For 13 crystals that contain nitrogen, longitudinal speed of sound, mean nearest-neighbour distance, Debye temperature and Young's modulus were calculated with PET-OMAD-S using UPET. The results are given below.

```
crystal     structure  longitudinal speed of sound (km/s)  mean nearest-neighbour distance (Å)  elastic Debye temperature (K)  Young's modulus (GPa)
GaN          P4_2/mnm                                 6.9                                1.917                            549                  214.7
YScIn2N4         P2/m                                 6.6                                2.301                            523                  237.0
LuInN2           P3m1                                 4.5                                2.164                            296                  110.5
Y3TiN4          Pm-3m                                 7.8                                2.356                            678                  329.1
Hf2Ti3VN6          Cm                                 7.2                                2.083                            633                  375.6
Sc4SeN3         Pm-3m                                 8.3                                2.373                            696                  285.5
VWCN              R3m                                 6.7                                2.063                            562                  379.1
ZrNb2Mo3N6       P3m1                                 7.9                                2.184                            684                  442.4
ScAl2BiN4        R-3m                                 7.2                                2.159                            614                  295.2
AlGa4In3N8         Pm                                 6.5                                1.966                            495                  194.8
Sc2Al2GaN5        R3m                                 8.1                                1.944                            603                  177.1
VMoN2            R-3m                                 7.4                                2.067                            518                  227.7
Si4GePbN8         R3m                                 8.5                                1.886                            771                  378.6
```

The highest longitudinal speed of sound in the table belongs to Si4GePbN8 (8.5 km/s), the lowest to LuInN2 (4.5 km/s). Longitudinal speed of sound and Debye temperature tend to move together here. Crystals with a higher longitudinal speed of sound mostly show a higher Debye temperature.

The tendency does not hold for VMoN2 compared with VWCN. With longitudinal speed of sound values of 7.4 km/s and 6.7 km/s, their Debye temperatures are 518 K and 562 K, so the Debye temperature of VMoN2 is lower. Sc2Al2GaN5 and Y3TiN4 also depart from the tendency. Sc2Al2GaN5 has the higher longitudinal speed of sound, 8.1 km/s compared with 7.8 km/s, but its Debye temperature of 603 K is lower than the 678 K of Y3TiN4. The mean longitudinal speed of sound is 5.9 km/s among the 3 crystals that contain indium and 7.6 km/s among the rest.